# Calculated values of elastic constant C33, Young's modulus and mean nearest-neighbour distance for crystals that contain titanium

We calculate the elastic constant C33, Young's modulus and mean nearest-neighbour distance of 16 crystals that contain titanium with SevenNet-l3i5+D3(BJ) in SevenNet, and the table below gives the results.

```
crystal        structure  C33 (GPa)  Young's modulus (GPa)  mean nearest-neighbour distance (Å)
TiSnSe4             P3m1       26.0                   37.4                                 2.64
TiSnSe3S            P3m1       31.1                   45.7                                 2.60
TiSn2Se3S3          P3m1       34.4                   50.0                                 2.58
TiSnS4             P-3m1       51.2                   70.3                                 2.50
ZrTiS4             P-3m1       50.8                   71.4                                 2.49
Ti2NiPtGe2         P-4m2      235.4                  135.2                                 2.45
TiSnPb2O6         P4/mmm      289.8                  217.1                                 2.14
Sr2HfTiO6           P4mm      225.1                  215.4                                 2.10
Sr2TiMnO6         P4/mmm      242.1                  223.5                                 2.09
TiSnPb2O6           P4mm      124.3                  147.6                                 2.07
Ba2Zr2Ti3O12         R-3      131.9                  151.7                                 2.01
NaTi2BiO6           P4mm       52.6                   91.2                                 1.96
MgTi2NiO6             R3      239.2                  192.1                                 1.91
TiSi4C5              R3m      369.0                  151.4                                 1.89
Mg4Ti2SiGeO12         R3      276.0                  227.4                                 1.89
Mg2TiSiO6             R3      283.9                  239.3                                 1.86
```

The Young's modulus ranges from 37.4 GPa for TiSnSe4 to 239.3 GPa for Mg2TiSiO6. Crystals with a higher Young's modulus mostly have a higher elastic constant C33 as well.

The tendency does not hold for Sr2TiMnO6 and TiSi4C5. Although Sr2TiMnO6 has the higher Young's modulus of the two, 223.5 GPa against 151.4 GPa, its elastic constant C33 of 242.1 GPa is lower than the 369.0 GPa of TiSi4C5. Ba2Zr2Ti3O12 and TiSi4C5 have nearly the same Young's modulus (151.7 GPa and 151.4 GPa), but clearly different values of elastic constant C33: 131.9 GPa and 369.0 GPa. The 3 crystals that contain selenium have a mean Young's modulus of 44.4 GPa, the others one of 164.1 GPa.

These calculations leave open whether every crystal here can be made. Some of them exist only on paper.